The mean nearest-neighbour distance, density and formation energy of 9 crystals that contain tin were calculated with SevenNet-0 by means of SevenNet. The values are reported in the table below. The mean atomic mass given in the table is not a result of the calculations but follows directly from the formula.

```
crystal             mean nearest-neighbour distance (Å)  mean atomic mass (u)  density (g/cm³)  formation energy (eV/atom)
Cu5Au5Sn2 (P2_1)                                  2.717                 128.3            12.96                      -0.011
Co3Sn2S2 (R-3m)                                   2.314                  68.3             7.18                      -0.374
ZrHfSn2O6 (R3m)                                   2.076                  60.3             6.70                      -2.517
Cd2SnTe2Se (Imm2)                                 2.954                 113.0             6.62                      -0.373
MgCdSn2O6 (Pmc2_1)                                2.101                  47.0             6.46                      -1.739
CuAgHgSnSe4 (Ama2)                                2.533                 100.8             6.14                      -0.238
TiCu2SnO6 (R3)                                    1.939                  39.0             5.72                      -1.530
Ca2ZrSnO6 (P4/mmm)                                2.212                  38.6             4.59                      -2.612
Si3Ge3Sn2 (Pm)                                    2.485                  67.4             4.49                       0.067
```

The mean atomic mass tends to be higher where the formation energy is higher. The tendency does not hold for Si3Ge3Sn2 and Cd2SnTe2Se. Here Si3Ge3Sn2 has the higher formation energy (0.067 eV/atom, against -0.373 eV/atom for Cd2SnTe2Se), but its mean atomic mass, 67.4 u, is lower than the 113.0 u found for Cd2SnTe2Se. Of the crystals listed, 4 contain oxygen. Their mean formation energy is -2.099 eV/atom, against -0.186 eV/atom for the others.